I've put the volume per atom and band gap of 8 crystals that contain chlorine into the table below. The figures come from PBE calculations run in the unnamed plane-wave code. Just to be clear, the mean atomic masses are not computed results but are simply derived from the formulae. The band gaps from PBE are typically on the low side compared with measurements.

| crystal | structure | volume per atom (Å³) | band gap (eV) | mean atomic mass (u) |
|---|---|---|---|---|
| B2Cl3 | P-3m1 | 18.3 | 0.00 | 26 |
| Zr5Cl | P-6m2 | 21.9 | 0.00 | 82 |
| NaCl | P-3m1 | 23.4 | 4.75 | 29 |
| KNaHCl | P4/nmm | 24.5 | 2.04 | 25 |
| Na3Cl2 | P4/m | 24.9 | 0.00 | 28 |
| AgCl | wurtzite | 27.8 | 1.31 | 72 |
| Zr2GeCl4 | P6mm | 28.8 | 0.75 | 57 |
| Ca3Cl2 | P-3m1 | 36.9 | 0.00 | 38 |

Comparing band gap with mean atomic mass across these crystals, I find no recognisable pattern. Averaged over the 3 crystals that contain sodium, the band gap is 2.26 eV. For the others it is 0.41 eV.